Density of states near the Fermi level and formation energy across crystals of space group Amm2

Each of the 10 crystals of space group Amm2 below appears with its density of states near the Fermi level and formation energy. The values come from calculations with PBE in the unnamed code.

```
crystal      DOS within 0.2 eV of the Fermi level (states/eV per atom)  formation energy (eV/atom)
TiFe2SnH2                                                        0.590                      0.0829
VWSi2Ge2                                                         0.356                     -0.1852
NaLaNi2O4                                                        0.351                     -1.6636
SiSn                                                             0.416                      0.3476
WMoSi2Ge2                                                        0.152                     -0.1993
NbWSi2Ge2                                                        0.277                     -0.2378
TiAl2CoNi2                                                       0.726                     -0.4718
Sr4Al2PN                                                         0.468                     -0.3805
Al4NiCuPt2                                                       0.291                     -0.6976
PtRu3Si2Ge2                                                      0.434                     -0.2928
```

The density of states near the Fermi level varies from crystal to crystal without any evident link to the formation energy.